Calculations with SevenNet-0 in SevenNet 0.13.0 give the maximum zone-centre phonon frequency without LO shift and lattice parameter a of 7 crystals of space group F-43m that contain cobalt. The table collects the results.

```
crystal,"max. phonon at Γ, no LO shift (cm⁻¹)",a (Å)
ScTiCo4,380,6.749
NbCo4W,360,6.689
TiNbCo4,358,6.699
ScHfCo4,313,6.859
TaNbCo4,304,6.742
ScZrCo4,294,6.882
TiAlCoRu,273,5.988
```

For these crystals, the lattice parameter a and the maximum zone-centre phonon frequency without LO shift appear to be unrelated.